With Quantum ESPRESSO, the net spin moment per atom, surface energy and work function were computed at the PBE level for 8 films with (10-10) faces that contain cobalt, which are collected in the following table.

```
crystal,crystal structure,film,net moment per atom (μB),surface energy (J/m²),work function (eV)
ZnCo(10-10),P6/mmm,11.3 Å,0.68,1.3,4.5
AlCo(10-10),R-3m,6.3 Å,0.41,1.5,4.3
CoPd(10-10),R-3m,6.2 Å,1.14,1.6,4.8
CoCu(10-10),P-3m1,6.5 Å,0.86,1.8,4.7
Co2Pd(10-10),CdI2 type,9.1 Å,1.33,1.9,4.7
CoRh(10-10),R-3m,5.3 Å,1.38,2.2,4.6
Co(10-10),P6_3/mmc,8.6 Å,1.71,2.3,4.8
CoRu(10-10),P-3m1,6.9 Å,0.89,2.4,4.7
```

- Of all entries, Co(10-10) has the largest net spin moment per atom, at 1.71 μB, and AlCo(10-10) the smallest, at 0.41 μB.
- Crystals with a larger net spin moment per atom tend to have a higher surface energy as well.
- Against this tendency, the surface energy of Co2Pd(10-10) (1.9 J/m²) is lower than that of CoRu(10-10) (2.4 J/m²), even though the net spin moment per atom of Co2Pd(10-10) (1.33 μB) is larger than that of CoRu(10-10) (0.89 μB).